# Table: maximum zone-centre phonon frequency without LO shift and mean nearest-neighbour distance of crystals of space group C222

The table lists maximum zone-centre phonon frequency without LO shift and mean nearest-neighbour distance for 16 crystals of space group C222. All values were calculated with PET-OMat-S in UPET.

| crystal | max. phonon at Γ, no LO shift (cm⁻¹) | mean nearest-neighbour distance (Å) |
|---|---|---|
| ZnNiSn8 | 175 | 2.76 |
| ZnCoSn8 | 184 | 2.73 |
| ZnFeSn8 | 203 | 2.71 |
| Na2Zn3GeAs4 | 234 | 2.72 |
| Sc2NbVGa4Sb4 | 255 | 2.80 |
| TaV2Ge6 | 268 | 2.61 |
| Co2NiCu2Ru3 | 268 | 2.55 |
| Ti2NbGe6 | 273 | 2.67 |
| ZrHf2TaSi8 | 377 | 2.62 |
| HfTa2Si6 | 386 | 2.60 |
| ZnBeCd3Te4Se | 398 | 2.61 |
| Zr2CrSi6 | 406 | 2.54 |
| HfNb3O8 | 748 | 2.05 |
| HfVMo2O8 | 751 | 1.99 |
| HfTi2WO8 | 818 | 2.01 |
| WGe2O6 | 1032 | 1.81 |

There is a tendency here. A larger mean nearest-neighbour distance mostly means a lower maximum zone-centre phonon frequency without LO shift. The tendency does not hold for ZrHf2TaSi8 and Co2NiCu2Ru3. The mean nearest-neighbour distance is 2.62 Å for ZrHf2TaSi8 and 2.55 Å for Co2NiCu2Ru3. The maximum zone-centre phonon frequency without LO shift is 377 cm⁻¹ for ZrHf2TaSi8 and 268 cm⁻¹ for Co2NiCu2Ru3, so higher for ZrHf2TaSi8. Sc2NbVGa4Sb4 has the largest mean nearest-neighbour distance, at 2.80 Å. WGe2O6 has the smallest, at 1.81 Å.